### Memo on maximum gap near the Fermi level, distance to the site's neighbours and substitution energy of antimony-doped crystals

The table below lists the maximum gap near the Fermi level, distance to the site's neighbours and substitution energy of 15 antimony-doped crystals, which I calculated with PBE in GPAW.

```
crystal,crystal structure,defect,max. gap near the Fermi level (eV),mean distance to neighbours (Å),substitution energy (eV)
Ge2SnTe2Se,P3m1,"Sb-doped, cell of 24 atoms",0.3,2.96,0.7
MnSe,R-3m,"Sb-doped, cell of 28 atoms",0.6,2.85,1.6
CdS,NiAs type,"Sb-doped, cell of 36 atoms",0.3,2.78,1.1
Cd2HgS3,Imm2,"Sb-doped, cell of 30 atoms",0.2,2.74,2.0
AlGa2As3,C222,"Sb-doped, cell of 24 atoms",0.5,2.63,0.7
Si4Ge,R3m,"Sb-doped, cell of 30 atoms",0.5,2.60,1.1
SiGe,wurtzite,"Sb-doped, cell of 36 atoms",0.3,2.60,1.0
GaS,–,"Sb-doped, sheet, cell of 36 atoms",1.6,2.59,2.5
Si5Ge,P3m1,"Sb-doped, cell of 36 atoms",0.4,2.59,1.1
MoS2,–,"Sb-doped, sheet, cell of 36 atoms",0.8,2.58,5.2
S,P3_221,"Sb-doped, cell of 27 atoms",0.9,2.46,0.4
GeSiC2,P-4m2,"Sb-doped, cell of 32 atoms",1.4,2.10,2.8
Ba2ZrSnO6,P4/mmm,"Sb-doped, cell of 40 atoms",1.4,2.08,1.4
SiC,P3m1,"Sb-doped, cell of 40 atoms",1.8,2.07,4.4
SnC7,P-43m,"Sb-doped, cell of 32 atoms",0.9,1.94,1.2
```

The data show an inverse link between maximum gap near the Fermi level and distance to the site's neighbours, although some crystals may not follow it. I find that Sb-doped MnSe and Sb-doped SiGe break the tendency. Sb-doped MnSe has the larger maximum gap near the Fermi level (0.6 eV to 0.3 eV), while its distance to the site's neighbours, 2.85 Å, is larger than that of Sb-doped SiGe, 2.60 Å. Sb-doped GaS and Sb-doped SnC7 do not follow the tendency either. With 1.6 eV against 0.9 eV, Sb-doped GaS has the larger maximum gap near the Fermi level, but its distance to the site's neighbours is larger, at 2.59 Å compared with 1.94 Å for Sb-doped SnC7. Of all entries, Sb-doped Ge2SnTe2Se shows the largest distance to the site's neighbours (2.96 Å), while Sb-doped SnC7 shows the smallest distance to the site's neighbours (1.94 Å).